### Crystals of space group Pmm2 and their calculated mean nearest-neighbour distance, formation energy and density

Table 1 gives calculated values of mean nearest-neighbour distance, formation energy and density for 13 crystals of space group Pmm2. The calculations used PBEsol and were run in VASP. The column of mean atomic masses is derived from the formulas, not from the calculations.

```
crystal      mean nearest-neighbour distance (Å)  formation energy (eV/atom)  density (g/cm³)  mean atomic mass (u)
Zr3Ta3Sn2                                  2.743                     -0.1831            11.09                   132
La4Mn3NiSi4                                2.574                     -0.5765             6.34                    74
TaNbP2                                     2.514                     -1.0635             9.00                    84
InCu5                                      2.497                      0.0783             9.08                    72
BaZrHfPbO6                                 2.176                     -3.0352             8.22                    71
Sr2SnPbO6                                  2.167                     -1.9946             6.88                    60
GaBSbP                                     2.146                      0.1112             5.21                    58
ZrNbSn2O6                                  2.047                     -2.2623             6.20                    52
Ca2NbBiO6                                  2.043                     -2.4222             4.86                    48
AlCuSn2O6                                  2.010                     -1.4870             6.06                    42
LiHf2AlO6                                  1.960                     -2.9637             6.46                    49
LiBTeO                                     1.925                     -0.7317             4.65                    40
Al7GaN8                                    1.896                     -1.3872             3.63                    23
```

Across the table, the density is highest for Zr3Ta3Sn2 and lowest for Al7GaN8. The two values are 11.09 g/cm³ and 3.63 g/cm³. Where the density is higher, the mean atomic mass is usually higher as well. BaZrHfPbO6 runs against this tendency when compared with La4Mn3NiSi4. Its density is higher, with 8.22 g/cm³ as opposed to 6.34 g/cm³. Its mean atomic mass, however, is lower, with 71 u as opposed to 74 u. Although the atoms of La4Mn3NiSi4 are heavier than those of BaZrHfPbO6, La4Mn3NiSi4 is less dense. The reason is its volume per atom of 19.46 Å³, compared with 14.35 Å³. Density is mean atomic mass divided by this volume. The 3 crystals that contain zirconium have a mean density of 8.50 g/cm³. The remaining crystals average 6.22 g/cm³.